Each row of the table corresponds to one of 7 zinc-doped crystals that contain sulfur and gives its change in volume per atom and distance to the site's neighbours. The values were calculated with PET-OMat-S+D3(BJ) using UPET.

```
crystal    crystal structure                      defect  change in volume (%)  mean distance to neighbours (Å)
GaInCu2S4                I-4  Zn-doped, cell of 32 atoms                  1.07                           2.3531
Ga2SeS                 P-6m2  Zn-doped, cell of 32 atoms                 −0.61                           2.4336
Ga4Se3S                 P3m1  Zn-doped, cell of 32 atoms                 −0.72                           2.4413
GaIn3Se3S               P3m1  Zn-doped, cell of 32 atoms                 −0.75                           2.4933
CdS                 wurtzite  Zn-doped, cell of 36 atoms                 −1.40                           2.3642
Sb2TeSeS                 R3m  Zn-doped, cell of 35 atoms                 −1.68                           2.3199
Hg3TeS2                 P3m1  Zn-doped, cell of 24 atoms                 −2.23                           2.4712
```

The distances to the site's neighbours do not follow the changes in volume per atom in any clear way across this set.